## Results for point defects in crystals that contain germanium: distance to the site's neighbours, maximum gap near the Fermi level and change in volume per atom

The table below lists the distance to the site's neighbours, maximum gap near the Fermi level and change in volume per atom of 6 point defects in crystals that contain germanium, all calculated with PBEsol in VASP.

\begin{tabular}{lrrrrr}
\hline
crystal & crystal structure & defect & mean distance to neighbours (Å) & max. gap near the Fermi level (eV) & change in volume (\%) \\
\hline
Si4Ge5Sn & Cm & Sb-doped, cell of 30 atoms & 2.6517 & 0.3 & 2.59 \\
GeSnSe4 & I-4 & 20\% Al & 2.4055 & 1.1 & -4.19 \\
Si13Ge & Cm & 7.69\% P & 2.3155 & 0.3 & -1.84 \\
Ga4GeO8 & C2/m & 25\% Pb & 2.3007 & 1.6 & 11.58 \\
MgGeO3 & Cm & Si-doped, cell of 30 atoms & 1.8542 & 0.4 & -2.14 \\
Ge3N4 & P6\_3/m & 8.33\% Al & 1.8506 & 2.2 & 0.35 \\
\hline
\end{tabular}

- On the whole, the maximum gap near the Fermi level falls as the distance to the site's neighbours rises.
- GeSnSe4 with 20% Al and Si13Ge with 7.69% P run against this pattern. GeSnSe4 with 20% Al has the larger distance to the site's neighbours (2.4055 Å vs. 2.3155 Å), and still its maximum gap near the Fermi level, 1.1 eV, is larger than the 0.3 eV found for Si13Ge with 7.69% P.
- For Si-doped MgGeO3 and Ge3N4 with 8.33% Al the distance to the site's neighbours is nearly the same, 1.8542 Å and 1.8506 Å, whereas the maximum gap near the Fermi level differs clearly: 0.4 eV for Si-doped MgGeO3 and 2.2 eV for Ge3N4 with 8.33% Al.